This table gathers calculated c-axis Drude plasma energy, formation energy and basal-plane product of resistivity and mean free path for 7 crystals that contain aluminium. The calculations were done in GPAW 26.7.0 with PBE. The column with the mean atomic mass needs no calculation, since the formula fixes it.

| crystal | structure | c-axis Drude plasma energy (eV) | formation energy (eV/atom) | basal-plane product of resistivity and mean free path (×10⁻¹⁶ Ω m²) | mean atomic mass (u) |
|---|---|---|---|---|---|
| Al3Co | P4/mmm | 6.10 | -0.26 | 9.9 | 35.0 |
| LaAl4 | I4/mmm | 5.48 | -0.36 | 14.5 | 49.4 |
| TiTaAl2 | P4/mmm | 5.13 | -0.31 | 9.9 | 70.7 |
| AlRh | CsCl type | 4.85 | -1.05 | 17.0 | 64.9 |
| Al3RhIr2 | P-3m1 | 4.55 | -0.95 | 19.6 | 94.7 |
| AlPtIr | P3m1 | 3.05 | -0.53 | 7.7 | 138.1 |
| Ti2AlAg | P4/mmm | 3.03 | -0.19 | 7.3 | 57.6 |

Crystals with a larger basal-plane product of resistivity and mean free path mostly have a lower formation energy. Al3Co and AlPtIr go against this. Although Al3Co has the larger basal-plane product of resistivity and mean free path of the two, 9.9 ×10⁻¹⁶ Ω m² against 7.7 ×10⁻¹⁶ Ω m², its formation energy is higher, -0.26 eV/atom against -0.53 eV/atom. The basal-plane product of resistivity and mean free path spans from 7.3 ×10⁻¹⁶ Ω m² for Ti2AlAg to 19.6 ×10⁻¹⁶ Ω m² for Al3RhIr2.